### Worked example with crystals that contain potassium and their effective electron mass and band gap

For this exercise we took 11 crystals that contain potassium and calculated their effective electron mass and band gap with r2SCAN, using VASP. The results are in the table.

```
crystal             electron mass (mₑ)  band gap (eV)
K3LiBr4 (Pm-3m)                   0.42            4.8
KLiBr2 (P4/mmm)                   0.41            4.8
KLaTiO4 (P4/nmm)                  0.88            2.9
KBaZrNbO6 (F-43m)                 0.52            2.8
KNaH4N2 (Pm)                      0.45            2.4
K5NaS3 (P-62m)                    0.35            1.9
K4Na4ICl3O2 (Amm2)                0.43            1.7
K3P (Fm-3m)                       0.20            1.4
K2NbBiO6 (Fm-3m)                  0.24            0.7
KHf2BiS6 (P4/mmm)                 0.33            0.5
K2GeSnSb2 (P3m1)                  0.20            0.3
```

As a rule, a larger band gap went along with a larger effective electron mass in this table. The rule was a tendency, and it had exceptions. The trend did not hold for every pair. KLiBr2 had the larger band gap (4.8 eV against 2.4 eV), yet its effective electron mass (0.41 mₑ) was smaller than that of KNaH4N2 (0.45 mₑ).